Calculated density of states near the Fermi level and formation energy for crystals that contain tellurium

Each row below is one of 9 crystals that contain tellurium, with its density of states near the Fermi level and formation energy as calculated by VASP 6.6.1 using LDA.

| crystal | structure | DOS within 0.2 eV of the Fermi level (states/eV per atom) | formation energy (eV/atom) |
|---|---|---|---|
| SrNbTeO2 | P4/mmm | 0.40 | −1.97 |
| HfSnTe2S2 | Pm | 0.27 | −0.74 |
| Ba2Ge2Te3Se3 | Cm | 0.36 | −0.73 |
| Pt2TeSeS2 | Cm | 0.24 | −0.45 |
| ReWTe2S2 | P-6m2 | 0.39 | −0.37 |
| CdSnTe2 | R-3m | 0.29 | −0.27 |
| Ge2Sn2Te3Se3 | Cm | 0.40 | −0.19 |
| Hg5Te2S3 | I4/mmm | 0.41 | −0.09 |
| Zn3SiTe | Pmmm | 0.30 | 0.23 |

At the upper end of the density of states near the Fermi level range is Hg5Te2S3, with 0.41 states/eV per atom. At the lower end is Pt2TeSeS2, with 0.24 states/eV per atom. Knowing the density of states near the Fermi level of a crystal here tells you little about its formation energy.